Crystals of space group R3: calculated volume per atom, elastic constant C13 and Debye temperature

The volume per atom, elastic constant C13 and Debye temperature reported here for 11 crystals of space group R3 are calculated values. I obtained them with PET-OMat-S+D3(BJ), as implemented in UPET 0.3.1, and list them in the table.

```json
[
  {"crystal": "AlGa4InSb6", "volume per atom (Å³)": 29.87, "C13 (GPa)": 24.3, "elastic Debye temperature (K)": 232.7},
  {"crystal": "Sr2CaGa3Si3H3", "volume per atom (Å³)": 17.57, "C13 (GPa)": 25.1, "elastic Debye temperature (K)": 431.2},
  {"crystal": "AlGa7As6P2", "volume per atom (Å³)": 20.32, "C13 (GPa)": 35.1, "elastic Debye temperature (K)": 356.4},
  {"crystal": "AlGaIn2S6", "volume per atom (Å³)": 19.67, "C13 (GPa)": 49.9, "elastic Debye temperature (K)": 310.4},
  {"crystal": "LaFe2BiO6", "volume per atom (Å³)": 12.40, "C13 (GPa)": 71.5, "elastic Debye temperature (K)": 433.2},
  {"crystal": "Li2TiWO6", "volume per atom (Å³)": 10.06, "C13 (GPa)": 79.6, "elastic Debye temperature (K)": 575.3},
  {"crystal": "Hf3Si3N8", "volume per atom (Å³)": 11.56, "C13 (GPa)": 94.9, "elastic Debye temperature (K)": 481.1},
  {"crystal": "Y2GaN3", "volume per atom (Å³)": 15.38, "C13 (GPa)": 97.6, "elastic Debye temperature (K)": 367.9},
  {"crystal": "Li2TaSbO6", "volume per atom (Å³)": 10.47, "C13 (GPa)": 99.7, "elastic Debye temperature (K)": 613.1},
  {"crystal": "Y4AlGaN6", "volume per atom (Å³)": 15.19, "C13 (GPa)": 106.0, "elastic Debye temperature (K)": 369.8},
  {"crystal": "Si3Ge3N8", "volume per atom (Å³)": 10.48, "C13 (GPa)": 114.5, "elastic Debye temperature (K)": 770.5}
]
```

The calculated elastic constant C13 is lowest for AlGa4InSb6, with 24.3 GPa, and highest for Si3Ge3N8, with 114.5 GPa. Crystals with a higher elastic constant C13 tend to have a smaller volume per atom, although the trend is not strict. I find a departure from this tendency in Y4AlGaN6 and Li2TiWO6. The elastic constant C13 is 106.0 GPa for Y4AlGaN6 and 79.6 GPa for Li2TiWO6, so it is higher for Y4AlGaN6, yet the volume per atom of Y4AlGaN6, 15.19 Å³, is larger than the 10.06 Å³ of Li2TiWO6. The 4 crystals that contain nitrogen have a mean elastic constant C13 of 103.2 GPa, compared with 55.0 GPa for the remaining ones.